**Density of states near the Fermi level and longitudinal speed of sound: calculated values for crystals of two elements**

This table gives calculated values of the density of states near the Fermi level and longitudinal speed of sound for 9 crystals of two elements, obtained with LDA in VASP.

```
crystal,DOS within 0.2 eV of the Fermi level (states/eV per atom),longitudinal speed of sound (km/s)
CaTl (CsCl type),0.458,3.137
Cd2Si (antifluorite),0.230,3.713
HfIr3 (Cu3Au type),0.661,5.158
ScSe (rock salt),0.575,5.522
NiIr3 (P4/mmm),1.089,5.563
YH2 (fluorite),0.227,6.023
TiRu (CsCl type),0.275,6.731
YAl3 (Cu3Au type),0.296,6.761
VMn (CsCl type),0.361,7.602
```

Here the longitudinal speed of sound and the density of states near the Fermi level do not vary together in any recognizable way. VMn has the highest longitudinal speed of sound in the table (7.602 km/s). The lowest longitudinal speed of sound is found for CaTl (3.137 km/s).